## Band gap, formation energy and volume per atom of crystals that contain scandium

Listed are 10 crystals that contain scandium together with their band gap, formation energy and volume per atom. The values were calculated in Quantum ESPRESSO with PBEsol.

```
crystal	structure	band gap (eV)	formation energy (eV/atom)	volume per atom (Å³)
Sc2SiGeO7	Cm	4.49	-2.941	11.90
Sc2Ti2O7	C2/m	3.69	-3.378	12.96
La2Y2ScAl3O12	P-4	3.51	-3.423	10.96
MgScS2I	I-4m2	2.03	-1.406	26.20
YSc2InN4	Cmmm	0.71	-1.416	12.33
YScAl2N4	Fmmm	0.67	-1.464	10.68
La2ScIn9	P-3m1	0.00	-0.460	24.76
MgSc2AlAg4	P4/nmm	0.00	-0.339	17.81
SrCaScGeO6	F-43m	0.00	-2.657	11.93
YScBN3	P3m1	0.00	-0.727	10.20
```

The formation energy and the band gap tend to move in opposite directions: where the formation energy is higher, the band gap is mostly smaller. One departure from this pattern concerns MgScS2I and SrCaScGeO6. The formation energy of MgScS2I is higher (-1.406 eV/atom against -2.657 eV/atom), while its band gap is larger (2.03 eV against 0.00 eV).

Sc2SiGeO7 and La2Y2ScAl3O12 likewise depart from the tendency: Sc2SiGeO7 has the higher formation energy (-2.941 eV/atom against -3.423 eV/atom), but its band gap of 4.49 eV is larger than that of La2Y2ScAl3O12, which is 3.51 eV. Separating the 4 crystals that contain oxygen from the others gives mean formation energy values of -3.100 eV/atom and -0.969 eV/atom respectively.